Calculated effective electron mass and band gap for crystals that contain germanium

I calculated the effective electron mass and band gap of 14 crystals that contain germanium with GLLB-SC in GPAW, and the table below lists the results. Before these calculations I relaxed the structures with PBEsol. The mean atomic mass is determined by the formula and is not a computed result.

```
crystal,structure,electron mass (mₑ),band gap (eV),mean atomic mass (u)
HfSi4GeN8,P1,0.51,4.342,34
Sr3GeTe,P3m1,0.35,1.545,93
SiGe5N8,Pm,0.29,4.180,36
MgGeN2,Pna2_1,0.28,4.708,31
ZrGePb2N4,Cm,0.58,3.192,79
HfPtGe,half-Heusler,0.85,1.442,149
ZnTl2GeSe4,I-42m,0.46,1.083,108
Fe2GeSeS2,Pc,1.00,0.579,55
GeSn2N4,I-42d,0.13,1.676,52
GeSeS,Pc,0.70,3.066,61
SiGeO4,I-4,0.61,8.321,27
GeSnF4,C222_1,0.81,5.548,45
ZrPtGe,half-Heusler,0.91,1.565,120
SiGe,I-4m2,0.27,0.824,50
```

There is a tendency for the mean atomic mass to be lower in crystals whose band gap is larger, but it does not hold for every pair. An exception I find is ZrPtGe, whose band gap (1.565 eV) is larger than that of Fe2GeSeS2 (0.579 eV) while its mean atomic mass (120 u) is higher than that of Fe2GeSeS2 (55 u). The largest band gap here belongs to SiGeO4, at 8.321 eV. At the other end is Fe2GeSeS2, with 0.579 eV. The 4 crystals that contain silicon have a mean band gap of 4.417 eV, the others one of 2.440 eV.